# Results for crystals of three elements: estimated Vickers hardness, mean nearest-neighbour distance and bulk modulus

The following table contains the calculated estimated Vickers hardness, mean nearest-neighbour distance and bulk modulus for 6 crystals of three elements. All values were obtained with MACE-MPA-0 in MACE.

| crystal | estimated Vickers hardness (GPa) | mean nearest-neighbour distance (Å) | bulk modulus (GPa) |
|---|---|---|---|
| Si4GeSn (Cm) | 4.2 | 2.4014 | 59.01 |
| Al4As3P (P-43m) | 5.8 | 2.4253 | 88.55 |
| Ge5Sn3C2 (Imm2) | 3.1 | 2.3200 | 71.47 |
| Ge2SnN4 (I-42d) | 9.9 | 1.8984 | 163.92 |
| InAlSb2 (R3m) | 3.0 | 2.7246 | 44.54 |
| In5AsP4 (I-4m2) | 4.1 | 2.5984 | 65.69 |

The mean nearest-neighbour distance ranged from 1.8984 Å for Ge2SnN4 to 2.7246 Å for InAlSb2. When the crystals were compared pairwise, the one with the larger mean nearest-neighbour distance usually had the lower bulk modulus. For Al4As3P and Si4GeSn, the relation was reversed: Al4As3P had the larger mean nearest-neighbour distance (2.4253 Å, compared with 2.4014 Å), yet its bulk modulus (88.55 GPa) was higher than that of Si4GeSn (59.01 GPa).